Results for crystals of space group P3m1 that contain sulfur: densities of states near the Fermi level

The table lists densities of states near the Fermi level for 17 crystals of space group P3m1 that contain sulfur, calculated with PBEsol in CP2K 2026.2. Structures were relaxed beforehand with rev-vdW-DF2. The column of mean atomic mass needs no calculation, since the formula fixes it.

| crystal | DOS within 0.2 eV of the Fermi level (states/eV per atom) | mean atomic mass (u) |
|---|---|---|
| Ge3Se5S | 0.25 | 71.6 |
| ZrTiVS6 | 0.25 | 42.5 |
| TiWSeS3 | 0.27 | 67.8 |
| Ti3Se5S | 0.30 | 63.4 |
| TiW2Se3S3 | 0.34 | 83.2 |
| ZrNbVS6 | 0.43 | 47.5 |
| ReMoSe2S2 | 0.49 | 84.0 |
| ReSnSe2S2 | 0.51 | 87.8 |
| Sn2Te2SeS | 0.54 | 100.6 |
| WSnTe2S2 | 0.55 | 103.6 |
| MoSnTe2S2 | 0.57 | 89.0 |
| ReSnTe2S2 | 0.70 | 104.0 |
| TaReSe2S2 | 0.76 | 98.2 |
| TiReSe2S2 | 0.78 | 76.0 |
| NbReSe2S2 | 0.78 | 83.5 |
| Re2Te2SeS | 0.93 | 123.1 |
| Nb2Te2SeS | 1.11 | 92.0 |

For the 6 entries that contain tellurium, the mean density of states near the Fermi level comes to 0.73 states/eV per atom, compared with 0.47 states/eV per atom for the rest. Where the density of states near the Fermi level is higher, the mean atomic mass is usually higher too. This does not hold for TiReSe2S2 and Sn2Te2SeS. Although TiReSe2S2 has the higher density of states near the Fermi level (0.78 states/eV per atom against 0.54 states/eV per atom), its mean atomic mass of 76.0 u is lower than the 100.6 u of Sn2Te2SeS. NbReSe2S2 is another exception: its density of states near the Fermi level is higher than that of WSnTe2S2 (0.78 states/eV per atom against 0.55 states/eV per atom), yet its mean atomic mass is lower (83.5 u against 103.6 u).